Using VASP 6.6.1, the minimum direct gaps of 11 crystals of space group P3m1 that contain sulfur were calculated with HSE06. The results are tabulated below. The crystal structures had been relaxed beforehand with r2SCAN+D3(BJ). The mean atomic mass is not a calculated result. It follows directly from the chemical formula.

| crystal | minimum direct gap (eV) | mean atomic mass (u) |
|---|---|---|
| Mo2TeSeS2 | 1.6 | 77.1 |
| SiSnS4 | 2.2 | 45.8 |
| Al4TeSeS2 | 2.0 | 47.3 |
| SnPbS4 | 1.5 | 75.7 |
| W2Mo2Se3S5 | 1.3 | 79.7 |
| HfTiS4 | 1.3 | 59.1 |
| GeSnS4 | 1.8 | 53.3 |
| HfSeS | 2.4 | 96.5 |
| HfSnS4 | 2.6 | 70.9 |
| HfSnSe2S2 | 2.2 | 86.5 |
| Pt4SeS7 | 1.5 | 90.3 |

Among the listed crystals, 4 contain hafnium. Their mean minimum direct gap is 2.1 eV, compared with 1.7 eV for the rest. Across the table, the mean atomic mass shows no clear dependence on the minimum direct gap. Calculations of this kind do not establish that every one of these crystals can be made. Some of them exist only on paper.